For 9 crystals that contain silver, we calculated the density of states near the Fermi level, mean nearest-neighbour distance and density with LDA, using VASP 6.6.1, and gathered the results in the table. Mean atomic masses need no calculations of this kind, since the formula fixes them.

| crystal | structure | DOS within 0.2 eV of the Fermi level (states/eV per atom) | mean nearest-neighbour distance (Å) | mean atomic mass (u) | density (g/cm³) |
|---|---|---|---|---|---|
| AgPtIr3 | R3m | 1.125 | 2.690 | 175.92 | 20.134 |
| Ag3Sn | Pmmn | 0.271 | 2.886 | 110.58 | 10.460 |
| NiAg2Sn | F-43m | 0.396 | 2.729 | 98.29 | 10.432 |
| Ag2AuSn3 | Cmmm | 0.379 | 3.002 | 128.14 | 10.423 |
| InCu2Ag | F-43m | 0.259 | 2.670 | 87.45 | 9.911 |
| InCu4Ag | F-43m | 0.373 | 2.559 | 79.48 | 9.851 |
| Ag2O | CdI2 type | 0.607 | 2.269 | 77.25 | 9.748 |
| ZnAg | R-3m | 0.274 | 2.711 | 86.62 | 9.695 |
| La2AlGaAg4 | R-3m | 0.407 | 2.934 | 100.75 | 8.115 |

Look down the table and a trend appears: crystals whose mean nearest-neighbour distance is larger usually have a mean atomic mass that is higher. La2AlGaAg4 and AgPtIr3 go against this trend. La2AlGaAg4 has the larger mean nearest-neighbour distance (2.934 Å against 2.690 Å), yet its mean atomic mass is lower, at 100.75 u against 175.92 u. Of all the crystals here, Ag2AuSn3 has the largest mean nearest-neighbour distance (3.002 Å) and Ag2O the smallest (2.269 Å).